Calculated longitudinal speed of sound and Young's modulus of crystals that contain lead

Using CP2K at the PBE level, we have calculated the longitudinal speed of sound and Young's modulus of 9 crystals that contain lead. The results are collected in the table below.

| crystal | longitudinal speed of sound (km/s) | Young's modulus (GPa) |
|---|---|---|
| CsPbBr3 (cubic perovskite) | 2.6 | 21.63 |
| CsPbCl3 (cubic perovskite) | 3.0 | 25.29 |
| Li2InPb (P4/mmm) | 2.8 | 38.49 |
| CsPbF3 (cubic perovskite) | 3.3 | 44.56 |
| GePb2C (P3m1) | 3.1 | 51.56 |
| Pb2SeS (Pmn2_1) | 3.2 | 62.77 |
| SiGe2Pb (F-43m) | 3.8 | 70.39 |
| Ge2PbSe3 (P-3m1) | 4.0 | 92.27 |
| Ba2TiPbO6 (P4mm) | 5.3 | 163.15 |

In broad terms, the longitudinal speed of sound tends to be higher where the Young's modulus is higher. One exception is Li2InPb relative to CsPbCl3. The Young's modulus is 38.49 GPa for Li2InPb and 25.29 GPa for CsPbCl3, but the longitudinal speed of sound of Li2InPb, 2.8 km/s, is lower than the 3.0 km/s of CsPbCl3.